So what we're looking at is net spin moment per atom and density of states near the Fermi level for 12 films that contain copper, all calculated with PBEsol in GPAW.

```
crystal           crystal structure                     film  net moment per atom (μB)  DOS within 0.2 eV of the Fermi level (states/eV per atom)
MnAl2Cu(110)                 P4/mmm                    4.0 Å                       0.8                                                        0.6
SrMnCuAs2(100)                I-4m2                    4.0 Å                       0.8                                                        0.3
Ni2Cu(0001)                       –  12 Å, Cu at the surface                       0.3                                                        1.4
Cu3SeO2(101)                      –   8 Å, Se at the surface                       0.0                                                        0.5
Mg2TiAl3Cu2(001)                  –  14 Å, Ti at the surface                       0.2                                                        0.6
MnAlCdCu(110)                  P4mm                    4.0 Å                       0.8                                                        0.8
NiCu(100)                         –   8 Å, Cu at the surface                       0.1                                                        1.2
CoCu3(110)                     Pmmm                    4.1 Å                       0.4                                                        1.0
AlCo2Cu3(11-20)                   –   7 Å, Al at the surface                       0.4                                                        0.8
CoCuPt(11-20)                  P3m1                    4.0 Å                       0.8                                                        1.3
CoCu2(311)                 fluorite                    4.9 Å                       0.6                                                        1.0
VCuTeO(100)                  P4/nmm                    5.4 Å                       0.5                                                        0.5
```

Density of states near the Fermi level and net spin moment per atom don't seem to be connected in any clear way for these crystals. For the net spin moment per atom, the 3 crystals that contain manganese give a mean of 0.8 μB, and all the others a mean of 0.4 μB.